The table below lists the elastic constant C44, Young's modulus and formation energy of 15 crystals that contain manganese, calculated with PET-OMat-S in UPET.

```
crystal      structure  C44 (GPa)  Young's modulus (GPa)  formation energy (eV/atom)
MnCr3GaIn         P4mm         93                    188                       0.106
MnCo3             R-3m         59                    164                       0.067
Mn2Fe9Co         P-6m2        109                    307                       0.048
MnCo7           P4/mmm        119                    199                       0.041
MnCoNi2           P3m1         72                    222                       0.029
Mn3Cd2Ni3C2       P4mm         57                    163                       0.013
MnFe2Ni3        P4/mmm        118                    198                      -0.039
MnFe2Ni5Pd4       P4mm        111                    197                      -0.086
MnGa2Cu         P4/mmm         48                    122                      -0.090
Mn2Ir7           P-31m        150                    407                      -0.104
MnSi2           P4/mmm         78                    209                      -0.107
Mn2ZnAl         P4/mmm        106                    195                      -0.136
MnPd4           I4/mmm         78                    121                      -0.138
MnPdSi           P-62m         77                    132                      -0.381
MnS          rock salt         44                    120                      -0.525
```

The lowest Young's modulus is obtained for MnS (120 GPa) and the highest Young's modulus for Mn2Ir7 (407 GPa). A higher Young's modulus mostly goes together with a higher elastic constant C44 in this table. An exception is found for MnCoNi2 and Mn2ZnAl: MnCoNi2 has the higher Young's modulus of the two (222 GPa against 195 GPa), yet its elastic constant C44 is lower (72 GPa against 106 GPa).